For this report, the minimum direct gaps of 9 crystals that contain boron were calculated with LDA using ABINIT, and the results are collected in the following table. These calculations start from crystal structures which had been relaxed with PBE+D3(BJ) beforehand. Unlike the other columns, the mean atomic mass was not calculated but taken from the formula of each crystal.

```
crystal           minimum direct gap (eV)  mean atomic mass (u)
InB7N8 (Amm2)                       0.730                  18.9
B2PN (Cmm2)                         0.838                  16.7
AlB3PN3 (Pmm2)                      1.438                  16.6
ScB7N8 (Amm2)                       1.538                  14.5
Al2GaB3N6 (Amm2)                    2.114                  20.0
ScB5N6 (R32)                        2.245                  15.3
AlBN2 (P-6m2)                       2.409                  16.5
AlB3N4 (Imm2)                       2.584                  14.4
AlB7N8 (Amm2)                       2.732                  13.4
```

Of all the crystals in the table, AlB7N8 has the largest minimum direct gap at 2.732 eV, while InB7N8 has the smallest minimum direct gap at 0.730 eV. The minimum direct gap and the mean atomic mass appear to be inversely linked, since a larger minimum direct gap generally comes with a lower mean atomic mass in this set. Al2GaB3N6 does not follow this trend, however: its minimum direct gap is larger than that of B2PN (2.114 eV against 0.838 eV), yet its mean atomic mass, 20.0 u, is higher than the 16.7 u of B2PN.